For this sheet I ran rigid-ion Morse calculations in LAMMPS 22 Jul 2025 on 11 films with (11-20) faces. The table gives the resulting mean nearest-neighbour distance and surface energy.

\begin{tabular}{lrrrr}
\hline
crystal & crystal structure & film & mean nearest-neighbour distance (Å) & surface energy (J/m²) \\
\hline
ZnSiO3(11-20) & R3m & 7.8 Å & 1.7255 & 0.385 \\
Sc2O3(11-20) & R-3 & 10.7 Å & 2.0535 & 1.616 \\
MgZrO3(11-20) & R3c & 10.7 Å & 2.0280 & 2.220 \\
LiAlO2(11-20) & R-3m & 5.7 Å & 1.8324 & 2.578 \\
MgZn3O4(11-20) & P3m1 & 6.5 Å & 1.9293 & 1.269 \\
ScZnAlO4(11-20) & R3m & 4.9 Å & 1.8643 & 0.996 \\
MgZn2O3(11-20) & P3m1 & 9.6 Å & 1.9336 & 1.280 \\
SrCaO2(11-20) & P-6m2 & 6.8 Å & 2.3419 & 1.125 \\
BaSrO2(11-20) & R-3m & 3.8 Å & 2.5052 & 0.962 \\
MgTiO3(11-20) & R-3 & 10.1 Å & 1.8936 & 1.774 \\
MgNiO2(11-20) & R-3m & 6.0 Å & 2.0207 & 2.024 \\
\hline
\end{tabular}

The mean nearest-neighbour distance is largest for BaSrO2(11-20), with 2.5052 Å, and smallest for ZnSiO3(11-20), with 1.7255 Å. Sorting the crystals by mean nearest-neighbour distance does not bring their surface energy into any recognisable order.